**Computed formation energy, density and Poisson's ratio for crystals that contain ruthenium**

The table holds 13 crystals that contain ruthenium. It lists their formation energy, density and Poisson's ratio. MACE 0.3.16 was used to compute these with MACE-MPA-0.

```json
[
  {"crystal": "Co2NiRuSi8", "structure": "R3m", "formation energy (eV/atom)": -0.41, "density (g/cm³)": 5.1, "Poisson's ratio": 0.3904},
  {"crystal": "Ba3Ru2SnO9", "structure": "P-3m1", "formation energy (eV/atom)": -1.99, "density (g/cm³)": 7.0, "Poisson's ratio": 0.2975},
  {"crystal": "Ru8Si7Ge", "structure": "Cm", "formation energy (eV/atom)": -0.55, "density (g/cm³)": 8.0, "Poisson's ratio": 0.2620},
  {"crystal": "Zr2AlRu3", "structure": "P-3m1", "formation energy (eV/atom)": -0.69, "density (g/cm³)": 8.7, "Poisson's ratio": 0.2831},
  {"crystal": "In3Ru2Pb", "structure": "Pmna", "formation energy (eV/atom)": 0.06, "density (g/cm³)": 9.3, "Poisson's ratio": 0.2974},
  {"crystal": "Co6NiRu", "structure": "Pmm2", "formation energy (eV/atom)": 0.07, "density (g/cm³)": 9.4, "Poisson's ratio": 0.2998},
  {"crystal": "Co8PdRu", "structure": "P2/m", "formation energy (eV/atom)": 0.10, "density (g/cm³)": 9.6, "Poisson's ratio": 0.2776},
  {"crystal": "Co2NiRu", "structure": "Cmmm", "formation energy (eV/atom)": 0.15, "density (g/cm³)": 9.7, "Poisson's ratio": 0.2703},
  {"crystal": "NiRuMo", "structure": "C2/m", "formation energy (eV/atom)": 0.04, "density (g/cm³)": 10.5, "Poisson's ratio": 0.3712},
  {"crystal": "NiRu2", "structure": "P4/nmm", "formation energy (eV/atom)": 0.11, "density (g/cm³)": 11.0, "Poisson's ratio": 0.2688},
  {"crystal": "Ru3Sb", "structure": "Pmmn", "formation energy (eV/atom)": 0.13, "density (g/cm³)": 11.8, "Poisson's ratio": 0.3664},
  {"crystal": "TaAgRu2", "structure": "Heusler", "formation energy (eV/atom)": 0.12, "density (g/cm³)": 13.0, "Poisson's ratio": 0.3674},
  {"crystal": "TiTa3Ru2", "structure": "P4/mmm", "formation energy (eV/atom)": -0.29, "density (g/cm³)": 13.4, "Poisson's ratio": 0.3663}
]
```

The density and the Poisson's ratio seem unrelated in this set. Co2NiRuSi8 has the highest Poisson's ratio in the table, at 0.3904. Ru8Si7Ge has the lowest, at 0.2620.